Values of density and volume per atom for 8 crystals of three elements are given below. They were computed with the unnamed code using HSEsol. Unlike the other columns, mean atomic mass does not come from the calculations but from the formula.

```
crystal,structure,mean atomic mass (u),density (g/cm³),volume per atom (Å³)
InAgO2,R-3m,63.7,7.370,14.346
VMoC,P2/m,53.0,7.848,11.208
Lu2AlSi2,Immm,86.6,7.706,18.665
ZrNbC2,P-3m1,52.0,7.367,11.730
PtRhSi,half-Heusler,108.7,12.585,14.341
Ti2CN,Pnnm,30.4,5.317,9.505
Y3InO6,R3,47.8,5.787,13.703
CdPbSe2,P4/mmm,119.4,7.841,25.282
```

The data show a general tendency for mean atomic mass to increase as volume per atom increases. One exception: volume per atom is 13.703 Å³ for Y3InO6 and 11.208 Å³ for VMoC, while mean atomic mass is 47.8 u for Y3InO6 and 53.0 u for VMoC, so the mean atomic mass of Y3InO6 is lower despite its larger volume per atom. For InAgO2 and PtRhSi, volume per atom is nearly the same, 14.346 Å³ and 14.341 Å³. Mean atomic mass, at 63.7 u and 108.7 u, is clearly different.